### Computed formation energy, band gap on the k-point mesh and volume per atom across crystals that contain strontium

Below are the formation energy, band gap on the k-point mesh and volume per atom for 9 crystals that contain strontium, calculated with PBE+U as implemented in VASP. A gap below 0.1 eV counts as zero.

```
crystal,structure,formation energy (eV/atom),gap on the k-point mesh (eV),volume per atom (Å³)
Sr2MnO3,C2/c,-2.669,2.09,16.19
Sr3NdV2O9,P6_3/mmc,-3.008,0.16,14.52
SrFePdF6,P-31c,-2.688,0.00,16.17
Ba2Sr2Mn3O10,I4/mmm,-2.518,0.00,13.14
Sr2Ni7F18,P-1,-2.740,5.37,12.25
Sr4TaMnO8,Cmmm,-3.126,1.29,14.62
Sr2Ca2Fe9O17,C2,-2.120,0.15,12.58
Sr3VO4F,I4/mcm,-3.094,1.55,15.35
Sr2LuCr3O8,P4/mmm,-2.827,0.00,12.56
```

Of all the entries, Sr2MnO3 shows the largest volume per atom (16.19 Å³) and Sr2Ni7F18 the smallest (12.25 Å³). There is no obvious connection between the volume per atom and the formation energy across these crystals. Sr2Ca2Fe9O17 and Sr2LuCr3O8 are close in volume per atom (12.58 Å³ compared with 12.56 Å³) while their formation energy values, -2.120 eV/atom and -2.827 eV/atom, are well apart.